Calculated net spin moment per atom and formation energy of crystals that contain manganese

PBE+U calculations in VASP 6.6.1 give the net spin moment per atom and formation energy of the 10 crystals that contain manganese listed here. Unlike the other columns, the mean atomic mass comes from the formula alone.

| crystal | structure | mean atomic mass (u) | net moment per atom (μB) | formation energy (eV/atom) |
|---|---|---|---|---|
| Na2Ti7Mn2O19 | C2/m | 26 | 0.0 | −2.99 |
| YNbMn2O6 | P2_1/c | 39 | 0.0 | −2.85 |
| Cs2MnP2O7 | Cc | 41 | 0.0 | −2.64 |
| Mn3FeF8 | P-4 | 31 | 0.0 | −2.83 |
| LaMnGe2O7 | Cmme | 41 | 0.0 | −2.54 |
| Li2MnSeO6 | Pnn2 | 24 | 0.3 | −1.73 |
| MnAg5O4 | Pmn2_1 | 66 | 0.4 | −0.60 |
| SrVMn2O7 | Pmmn | 33 | 0.6 | −2.15 |
| Mn3CdCo4O12 | Im-3 | 35 | 0.9 | −1.48 |
| K6Mn7O14 | R-3 | 31 | 1.0 | −1.91 |

A larger net spin moment per atom tends to go with a higher formation energy. Compare K6Mn7O14 with MnAg5O4: net spin moment per atom 1.0 μB against 0.4 μB, formation energy −1.91 eV/atom against −0.60 eV/atom. The net spin moment per atom of K6Mn7O14 is larger, and still its formation energy is lower.